### The mean nearest-neighbour distance and maximum atomic spin moment of crystals of three elements

For 11 crystals of three elements we have calculated the mean nearest-neighbour distance and maximum atomic spin moment with AM05, using VASP, and the results are collected in the following table. One column stands apart: the mean atomic mass is fixed by the formula and is not a result of the calculations.

```
crystal            mean atomic mass (u)  mean nearest-neighbour distance (Å)  max. spin moment of an atom (μB)
FeIr2Sn3 (Cmmm)                  132.74                                 2.67                              1.67
Fe2Co3Pt3 (P-4m2)                109.22                                 2.56                              2.92
CeAg2Ge2 (I4/mmm)                100.22                                 2.65                              0.71
FeCo2Sn3 (Cmmm)                   88.31                                 2.59                              1.38
MnRh2Ge (Heusler)                 83.35                                 2.59                              3.60
Al5CoW2 (P4/mmm)                  70.19                                 2.64                              1.25
Sc3Mn3Sn2 (P-6m2)                 67.14                                 2.89                              3.05
MnGaCo2 (Heusler)                 60.63                                 2.44                              2.67
CrReO4 (P-43m)                    50.37                                 1.82                              3.67
ZrCrN2 (P-6m2)                    42.81                                 2.13                              1.64
VCuO2 (P6_3/mmc)                  36.62                                 1.89                              0.24
```

Of all the crystals in the table, CrReO4 has the largest maximum atomic spin moment, 3.67 μB, and VCuO2 the smallest, 0.24 μB. For the crystals at hand, the mean nearest-neighbour distance does not follow the maximum atomic spin moment in any recognisable way. Averaged over the 3 crystals that contain manganese, the maximum atomic spin moment comes to 3.11 μB, compared with 1.69 μB for the rest.